Distance to the site's neighbours and change in volume per atom for a set of point defects in crystals that contain copper

The distance to the site's neighbours and change in volume per atom given below were computed for 11 point defects in crystals that contain copper at the MACE-MPA-0 level, with MACE used for all runs.

```
crystal     crystal structure                      defect  mean distance to neighbours (Å)  change in volume (%)
CdCuAgSiS4                I-4  Br-doped, cell of 32 atoms                            2.863                 1.968
Cu3Sn                P6_3/mmc  Au-doped, cell of 24 atoms                            2.800                 2.198
InCuSe2                 I-42d  Gd-doped, cell of 32 atoms                            2.775                 0.902
CoCu2Pt3                 P3m1                    8.33% Ir                            2.720                -0.282
Al4CoCu2Ir               P4mm                    12.5% Ge                            2.620                 1.199
Al2NiCu                  P2/m  Si-doped, cell of 32 atoms                            2.615                -0.519
ZnCuSe2                   R3m  Ga-doped, cell of 28 atoms                            2.482                 1.463
Cu2HgSnS4               I-42m   V-doped, cell of 32 atoms                            2.241                -2.180
Cu3AsS4                Pmn2_1  Si-doped, cell of 32 atoms                            2.173                -0.997
Cu2O                    Pn-3m  Mn-doped, cell of 24 atoms                            1.953                 0.695
CuO                  P4_2/mmc                       25% N                            1.907                -1.789
```

The largest change in volume per atom in the table is found for Au-doped Cu3Sn (2.198 %), and the smallest change in volume per atom for V-doped Cu2HgSnS4 (-2.180 %). On the whole, change in volume per atom increases along with distance to the site's neighbours: where the distance to the site's neighbours is larger, the change in volume per atom is usually larger too. An exception is found for CoCu2Pt3 with 8.33% Ir and Ga-doped ZnCuSe2: CoCu2Pt3 with 8.33% Ir has the larger distance to the site's neighbours of the two (2.720 Å against 2.482 Å), yet its change in volume per atom is smaller (-0.282 % against 1.463 %). The same is seen when Si-doped Al2NiCu is compared with Mn-doped Cu2O. Although the distance to the site's neighbours of Si-doped Al2NiCu is larger (2.615 Å vs. 1.953 Å), the change in volume per atom of Si-doped Al2NiCu is smaller, at -0.519 % compared with 0.695 % for Mn-doped Cu2O.